In a series of GPAW 26.7.0 calculations with LDA, the maximum gap near the Fermi level and distance to the site's neighbours were determined for 18 point defects in crystals that contain arsenic, and the table summarizes the outcome.

\begin{tabular}{lrrrr}
\hline
crystal & crystal structure & defect & max. gap near the Fermi level (eV) & mean distance to neighbours (Å) \\
\hline
Li2Mg2BiAs & P-4m2 & 12.5\% Sn & 0.38 & 2.7633 \\
AlAs & wurtzite & 5.56\% Pb & 0.61 & 2.7170 \\
Al4AsP3 & Amm2 & Te-doped, −1.2\% biaxial strain in the (001) plane, cell of 32 atoms & 0.97 & 2.6227 \\
AlInAsP & R3m & Se-doped, cell of 28 atoms & 1.12 & 2.5935 \\
Al6As5P & Cm & Sb-doped, cell of 24 atoms & 1.05 & 2.5635 \\
Ga2AsP & P-4m2 & Sb-doped, cell of 32 atoms & 0.86 & 2.5492 \\
Ga3As2P & Imm2 & Se-doped, cell of 30 atoms & 0.65 & 2.5288 \\
Al4GaAs5 & Imm2 & 10\% Ge & 0.89 & 2.4314 \\
Ga2AsBr & R3m & 25\% S, −0.5\% biaxial strain in the (0001) plane & 0.85 & 2.4083 \\
GaAlAs2 & P-4m2 & Si-doped, cell of 32 atoms & 0.88 & 2.3924 \\
Ga6AsP5 & P3m1 & 5\% Ge & 0.80 & 2.3911 \\
Ga4As3P & P-43m & Si-doped, cell of 32 atoms & 0.72 & 2.3780 \\
Al3BAs4 & R3m & Zn-doped, cell of 32 atoms & 0.39 & 2.3710 \\
AlGa3As2P2 & Pm & 16.7\% Si, +1.6\% biaxial strain in the (001) plane & 0.56 & 2.3350 \\
B3SbAs2 & Imm2 & Te-doped, cell of 30 atoms & 0.74 & 2.2262 \\
AlBAs2 & R3m & S-doped, cell of 28 atoms & 0.43 & 1.9857 \\
Al3As2P & Imm2 & C-doped, cell of 30 atoms & 1.15 & 1.9752 \\
CuAsN2 & I-42d & Si-doped, cell of 32 atoms & 0.39 & 1.7448 \\
\hline
\end{tabular}

Across this table, the distance to the site's neighbours and the maximum gap near the Fermi level show no clear relation to each other. Within the table, Li2Mg2BiAs with 12.5% Sn has the largest distance to the site's neighbours, at 2.7633 Å, while Si-doped CuAsN2 has the smallest, at 1.7448 Å. Although the distance to the site's neighbours is almost identical for Si-doped Ga4As3P (2.3780 Å) and Zn-doped Al3BAs4 (2.3710 Å), their maximum gap near the Fermi level differs markedly, at 0.72 eV against 0.39 eV.